What the table holds is the mean nearest-neighbour distance and density of states near the Fermi level of 10 sheets that contain tantalum, and every value comes from a rev-vdW-DF2 calculation run in VASP.

| crystal | form | mean nearest-neighbour distance (Å) | DOS within 0.2 eV of the Fermi level (states/eV per atom) |
|---|---|---|---|
| Ta2PdS6 | 2 layers | 2.41 | 0.2 |
| TiTaSnS6 | single layer | 2.42 | 0.2 |
| TaMoO4 | 2 layers | 2.05 | 0.3 |
| TaSnSe2S2 | 2 layers | 2.53 | 0.4 |
| TaMoS4 | 2 layers | 2.43 | 0.5 |
| TaMoSe2S2 | 2 layers | 2.47 | 0.6 |
| TaMoSe4 | 2 layers | 2.56 | 0.6 |
| TaSe2 | 2 layers | 2.60 | 0.7 |
| Ta2Te | 2 layers | 2.88 | 0.7 |
| TaSeS | 2 layers | 2.52 | 0.8 |

A pair worth pointing out is TaSnSe2S2 and TaSeS, whose mean nearest-neighbour distance is nearly equal at 2.53 Å and 2.52 Å while their density of states near the Fermi level clearly isn't, at 0.4 states/eV per atom and 0.8 states/eV per atom. As a rough rule in this table, a larger mean nearest-neighbour distance goes along with a higher density of states near the Fermi level, with some exceptions. One exception is TaSnSe2S2 against TaMoSe2S2: TaSnSe2S2 has the larger mean nearest-neighbour distance (2.53 Å against 2.47 Å), yet its density of states near the Fermi level is lower, 0.4 states/eV per atom against 0.6 states/eV per atom. Split the table into the 5 crystals that contain selenium and the others, and the mean density of states near the Fermi level is 0.6 states/eV per atom for the first group and 0.4 states/eV per atom for the second.